None of the numbers below were measured. The substitution energy, change in volume per atom and distance to the site's neighbours of these 11 bromine-doped crystals were calculated with PBEsol in the unnamed code.

<table>
<tr><th>crystal</th><th>crystal structure</th><th>defect</th><th>substitution energy (eV)</th><th>change in volume (%)</th><th>mean distance to neighbours (Å)</th></tr>
<tr><td>LaAlO3</td><td>R-3c</td><td>Br-doped, cell of 40 atoms</td><td>8.5</td><td>4.68</td><td>2.2605</td></tr>
<tr><td>CuCSN</td><td>R3m</td><td>Br-doped, cell of 32 atoms</td><td>3.1</td><td>4.05</td><td>1.7857</td></tr>
<tr><td>ZnS</td><td>P6_3mc</td><td>Br-doped, cell of 32 atoms</td><td>2.1</td><td>2.80</td><td>2.6294</td></tr>
<tr><td>In2Cu2SeS3</td><td>C2</td><td>Br-doped, cell of 32 atoms</td><td>1.0</td><td>2.59</td><td>2.7464</td></tr>
<tr><td>HfNb3O6</td><td>R-3</td><td>Br-doped, cell of 40 atoms</td><td>4.8</td><td>2.07</td><td>2.6189</td></tr>
<tr><td>CdGeP2</td><td>I-42d</td><td>Br-doped, cell of 32 atoms</td><td>0.6</td><td>1.82</td><td>2.7755</td></tr>
<tr><td>InCuSe2</td><td>I-42d</td><td>Br-doped, cell of 32 atoms</td><td>0.7</td><td>1.69</td><td>2.7504</td></tr>
<tr><td>Cd8Se3S5</td><td>P3m1</td><td>Br-doped, cell of 48 atoms</td><td>0.6</td><td>1.66</td><td>2.8595</td></tr>
<tr><td>PdS</td><td>P4_2/m</td><td>Br-doped, cell of 32 atoms</td><td>0.8</td><td>1.60</td><td>2.4711</td></tr>
<tr><td>ScInSe2</td><td>R3m</td><td>Br-doped, cell of 28 atoms</td><td>−0.1</td><td>1.13</td><td>2.7648</td></tr>
<tr><td>Sn2SeS3</td><td>R-3m</td><td>Br-doped, cell of 24 atoms</td><td>−0.4</td><td>0.27</td><td>2.8751</td></tr>
</table>

Look down the table and a trend appears: crystals whose substitution energy is higher usually have a change in volume per atom that is larger. Br-doped PdS and Br-doped CdGeP2 go against this trend. Br-doped PdS has the higher substitution energy (0.8 eV against 0.6 eV), yet its change in volume per atom is smaller, at 1.60 % against 1.82 %. A further case involves Br-doped HfNb3O6 and Br-doped ZnS: although Br-doped HfNb3O6 has the higher substitution energy, 4.8 eV to the 2.1 eV of Br-doped ZnS, the change in volume per atom of Br-doped HfNb3O6 is smaller, 2.07 % against 2.80 %. All defects are taken as neutral. Their energies assume that atoms are exchanged with the pure elements.